The table below lists the calculated mean nearest-neighbour distance and work function of 9 sheets that contain zirconium, obtained with PBE in the unnamed plane-wave code.

```
crystal,mean nearest-neighbour distance (Å),work function (eV)
ZrTiTe4,2.8221,4.87
ZrTeSe,2.7702,4.86
ZrTiTe3Se,2.7098,4.91
ZrTiTeSe3,2.6337,5.08
ZrTaSe4,2.6317,4.88
ZrHfTa2Se8,2.6309,4.85
ZrTiSe4,2.6062,5.33
ZrTi2Se6,2.5917,5.31
ZrTaMo2Se8,2.5792,5.48
```

As a rule, though not without exceptions, a larger mean nearest-neighbour distance goes with a smaller work function in this table. Against the tendency, ZrTiTe3Se combines a larger mean nearest-neighbour distance than ZrHfTa2Se8 (2.7098 Å against 2.6309 Å) with a work function that is larger (4.91 eV against 4.85 eV). Reading down the column, ZrTiTe4 has the largest mean nearest-neighbour distance, 2.8221 Å, and ZrTaMo2Se8 the smallest, 2.5792 Å.